Using SevenNet-l3i5 in SevenNet, change in volume per atom, substitution energy and distance to the site's neighbours were calculated for 17 phosphorus-doped crystals, and the table gives the results.

```json
[
  {"crystal": "Sr3Ti2SnO9", "crystal structure": "P4/mmm", "defect": "P-doped, cell of 30 atoms", "change in volume (%)": 16.306, "substitution energy (eV)": 5.45, "mean distance to neighbours (Å)": 2.6345},
  {"crystal": "ZrHfTi2O8", "crystal structure": "Pmm2", "defect": "P-doped, cell of 24 atoms", "change in volume (%)": 13.841, "substitution energy (eV)": 7.10, "mean distance to neighbours (Å)": 2.6103},
  {"crystal": "ZrTiPb2O6", "crystal structure": "Pmm2", "defect": "P-doped, cell of 30 atoms", "change in volume (%)": 7.446, "substitution energy (eV)": 3.86, "mean distance to neighbours (Å)": 2.5556},
  {"crystal": "Ag2O", "crystal structure": "Pn-3m", "defect": "P-doped, cell of 24 atoms", "change in volume (%)": 5.342, "substitution energy (eV)": 1.27, "mean distance to neighbours (Å)": 2.3405},
  {"crystal": "Al2O3", "crystal structure": "R-3c", "defect": "P-doped, cell of 40 atoms", "change in volume (%)": 4.642, "substitution energy (eV)": 9.11, "mean distance to neighbours (Å)": 2.1905},
  {"crystal": "GaN", "crystal structure": "zinc blende", "defect": "P-doped, cell of 32 atoms", "change in volume (%)": 3.525, "substitution energy (eV)": 2.48, "mean distance to neighbours (Å)": 2.2100},
  {"crystal": "TaNbO5", "crystal structure": "P2_1/m", "defect": "P-doped, cell of 28 atoms", "change in volume (%)": 3.521, "substitution energy (eV)": 5.71, "mean distance to neighbours (Å)": 2.3051},
  {"crystal": "Ge2SnC3", "crystal structure": "Cc", "defect": "P-doped, cell of 36 atoms", "change in volume (%)": 3.248, "substitution energy (eV)": -0.39, "mean distance to neighbours (Å)": 2.3831},
  {"crystal": "Nb4N5", "crystal structure": "I4/m", "defect": "P-doped, cell of 36 atoms", "change in volume (%)": 1.727, "substitution energy (eV)": 1.64, "mean distance to neighbours (Å)": 2.3905},
  {"crystal": "Hf2S", "crystal structure": "P6_3/mmc", "defect": "P-doped, cell of 24 atoms", "change in volume (%)": 0.496, "substitution energy (eV)": 0.87, "mean distance to neighbours (Å)": 2.6334},
  {"crystal": "Cd3Se2S", "crystal structure": "P-3m1", "defect": "P-doped, cell of 24 atoms", "change in volume (%)": 0.381, "substitution energy (eV)": 1.45, "mean distance to neighbours (Å)": 2.7591},
  {"crystal": "CuAsS", "crystal structure": "Pnma", "defect": "P-doped, cell of 24 atoms", "change in volume (%)": 0.006, "substitution energy (eV)": 0.45, "mean distance to neighbours (Å)": 2.2792},
  {"crystal": "Ba3In2SeO5", "crystal structure": "P4/mmm", "defect": "P-doped, cell of 44 atoms", "change in volume (%)": -0.137, "substitution energy (eV)": 2.56, "mean distance to neighbours (Å)": 3.9156},
  {"crystal": "Si3Ge7", "crystal structure": "R3m", "defect": "P-doped, cell of 30 atoms", "change in volume (%)": -0.360, "substitution energy (eV)": 0.22, "mean distance to neighbours (Å)": 2.4465},
  {"crystal": "SiGe6", "crystal structure": "R-3m", "defect": "P-doped, cell of 42 atoms", "change in volume (%)": -0.363, "substitution energy (eV)": 0.06, "mean distance to neighbours (Å)": 2.4166},
  {"crystal": "ZnCdAs4", "crystal structure": "F222", "defect": "P-doped, cell of 24 atoms", "change in volume (%)": -0.877, "substitution energy (eV)": -0.02, "mean distance to neighbours (Å)": 2.4552},
  {"crystal": "Cd3HgTe4", "crystal structure": "R3m", "defect": "P-doped, cell of 32 atoms", "change in volume (%)": -1.816, "substitution energy (eV)": 0.94, "mean distance to neighbours (Å)": 2.5576}
]
```

Looking at the substitution energy alone, the range runs from -0.39 eV for P-doped Ge2SnC3 to 9.11 eV for P-doped Al2O3. The change in volume per atom and the substitution energy tend to rise together: a crystal whose change in volume per atom is larger usually has a higher substitution energy. Against the trend, the substitution energy of P-doped Ge2SnC3 (-0.39 eV) is lower than that of P-doped Cd3HgTe4 (0.94 eV), even though the change in volume per atom of P-doped Ge2SnC3 is larger, 3.248 % against -1.816 %. In P-doped Ag2O versus P-doped Ba3In2SeO5 the tendency breaks down too. Although P-doped Ag2O has the larger change in volume per atom, at 5.342 % against -0.137 %, the substitution energy of P-doped Ag2O (1.27 eV) is lower than that of P-doped Ba3In2SeO5 (2.56 eV). All defects here are neutral. Their energies refer to atoms exchanged with the pure elements.